Below are calculated values of the formation energy, density and mean nearest-neighbour distance for 19 crystals of space group Pm. The method is PBE, and the program is VASP. The mean atomic mass is not a result of the calculations. It follows from the formula.

| crystal | formation energy (eV/atom) | mean atomic mass (u) | density (g/cm³) | mean nearest-neighbour distance (Å) |
|---|---|---|---|---|
| SiSn2Pb5 | 0.28 | 162.7 | 7.0 | 2.86 |
| MgCd3SeS3 | -0.81 | 67.1 | 4.2 | 2.54 |
| HfTiTa2Si8 | -0.41 | 67.7 | 7.4 | 2.53 |
| AlIn3As2P2 | -0.28 | 72.9 | 4.6 | 2.51 |
| K4Si7Sn5P12 | -0.23 | 47.1 | 3.0 | 2.49 |
| NiPt7Si4Ge4 | -0.54 | 114.2 | 12.0 | 2.44 |
| Ti4Ni4Si3Ge | -0.80 | 48.6 | 6.0 | 2.41 |
| CoPd3Si3Ge | -0.49 | 66.9 | 7.6 | 2.40 |
| Ga8As3P5 | -0.38 | 58.6 | 4.5 | 2.40 |
| CoPd3Si4 | -0.53 | 61.3 | 7.2 | 2.38 |
| Ni3PtSi4 | -0.54 | 60.4 | 7.7 | 2.32 |
| Co3Ni5Si3Ge5 | -0.36 | 57.4 | 7.3 | 2.32 |
| Co5Ni3Si3Ge5 | -0.34 | 57.4 | 7.4 | 2.32 |
| Ga4As2PN | -0.18 | 59.2 | 5.0 | 2.22 |
| Al4In4P3N5 | -0.35 | 45.6 | 4.6 | 2.07 |
| Nb3Al3N8 | -0.99 | 33.7 | 4.1 | 1.91 |
| ZrSi2Ge3N8 | -0.54 | 34.1 | 4.4 | 1.81 |
| Al4B4P3N5 | -0.48 | 19.6 | 3.2 | 1.78 |
| Al3BN4 | -1.16 | 18.5 | 3.3 | 1.74 |

As a tendency, the mean nearest-neighbour distance is larger in crystals whose mean atomic mass is higher. This does not hold for every pair. The tendency fails for Ni3PtSi4 and K4Si7Sn5P12. Of the two, Ni3PtSi4 has the higher mean atomic mass, with 60.4 u against 47.1 u. But the mean nearest-neighbour distance of Ni3PtSi4 is smaller: 2.32 Å against 2.49 Å. The mean nearest-neighbour distance ranges from 1.74 Å for Al3BN4 to 2.86 Å for SiSn2Pb5.